# Formation energy, elastic constant C11, bulk modulus and Young's modulus across crystals that contain sulfur

We ran PET-OMat-S+D3(BJ) calculations in UPET on 11 crystals that contain sulfur, and the table shows the resulting formation energy, elastic constant C11, bulk modulus and Young's modulus.

```
crystal         structure  formation energy (eV/atom)  C11 (GPa)  bulk modulus (GPa)  Young's modulus (GPa)
Sb2Te2S               R3m                      -0.166         34                  17                  32.07
In4Se3S               R3m                      -0.513         63                  25                  32.42
Bi2Sb2Se3S3           R3m                      -0.351         71                  34                  43.38
Al3Ga5Te2Se3S3       P3m1                      -0.562         89                  31                  46.56
ZnHg2S3             I-4m2                      -0.404         93                  61                  51.80
Zn3HgS4              P3m1                      -0.676        101                  70                  72.39
HfSeS                P3m1                      -1.522        130                  41                  69.60
HfS2            CdI2 type                      -1.708        139                  42                  71.28
Mo4Te4Se3S           P3m1                      -0.488        151                  53                  81.39
WSeS                P-3m1                      -0.749        211                  59                  95.02
WMo3S8              P-6m2                      -0.996        218                  59                  91.41
```

The highest Young's modulus in the table belongs to WSeS (95.02 GPa), and the lowest to Sb2Te2S (32.07 GPa). Crystals with a higher elastic constant C11 mostly have a higher Young's modulus as well, although the trend is not strict. The tendency does not hold for HfSeS and Zn3HgS4. Although the elastic constant C11 of HfSeS is higher (130 GPa against 101 GPa), its Young's modulus is lower than that of Zn3HgS4 (69.60 GPa against 72.39 GPa).

The calculations cannot confirm that all of these crystals can be produced, and some of them have so far existed only on paper.